Calculated distance to the site's neighbours and change in volume per atom of point defects in crystals that contain ruthenium

For 18 point defects in crystals that contain ruthenium I computed distance to the site's neighbours and change in volume per atom at the MACE-MPA-0 level in MACE 0.3.16. The table gives the values.

| crystal | crystal structure | defect | mean distance to neighbours (Å) | change in volume (%) |
|---|---|---|---|---|
| Ba4LaRu3O12 | C2/m | Fe-doped, cell of 40 atoms | 2.04 | −0.08 |
| Al7Cu2Ru5 | P4/mmm | 7.14% Ge | 2.77 | 0.22 |
| CoNiRu | P3m1 | 25% Au | 2.65 | 2.83 |
| Al10Cu4Ru | R-3m | 3.33% Cd | 2.62 | 0.88 |
| RuTeSe | Pmn2_1 | P-doped, cell of 24 atoms | 2.50 | −0.97 |
| Ti3Ta3Cu2Ru4 | P-3m1 | 8.33% Sc | 2.91 | 0.60 |
| IrRu3O8 | Pmmm | 6.25% N | 1.95 | −0.09 |
| Al4CuRu | R-3m | 25% Zn | 2.76 | 0.26 |
| Ru2SiGe | P2_1 | Rh-doped, cell of 32 atoms | 2.76 | −0.13 |
| RuAs2 | Pnnm | Mn-doped, cell of 24 atoms | 2.45 | −0.55 |
| Ru2O3 | C2/c | 16.7% F | 2.33 | 3.71 |
| ThRu2 | I4_1/amd | Fe-doped, +1% biaxial strain in the (001) plane, cell of 24 atoms | 2.63 | −0.51 |
| Al2CoRu | R-3m | 6.25% Sn | 2.61 | 1.81 |
| Al8Cu6IrRu | Cmmm | 16.7% Ni | 2.71 | −1.24 |
| RuS2 | Pa-3 | Se-doped, cell of 48 atoms | 2.41 | 0.51 |
| RuSb2 | Pnnm | 12.5% Fe, −2.4% biaxial strain in the (001) plane | 2.57 | −0.15 |
| Sr2RuO4 | I4/mmm | Sb-doped, cell of 35 atoms | 1.99 | 1.85 |
| TiRu | CsCl type | 6.25% Mn | 2.68 | −0.47 |

No clear connection between the change in volume per atom and the distance to the site's neighbours shows up in these results. The largest distance to the site's neighbours in the table belongs to Ti3Ta3Cu2Ru4 with 8.33% Sc (2.91 Å), the smallest to IrRu3O8 with 6.25% N (1.95 Å). Averaged over the 4 crystals that contain oxygen, the distance to the site's neighbours is 2.08 Å, against 2.65 Å for the remaining ones.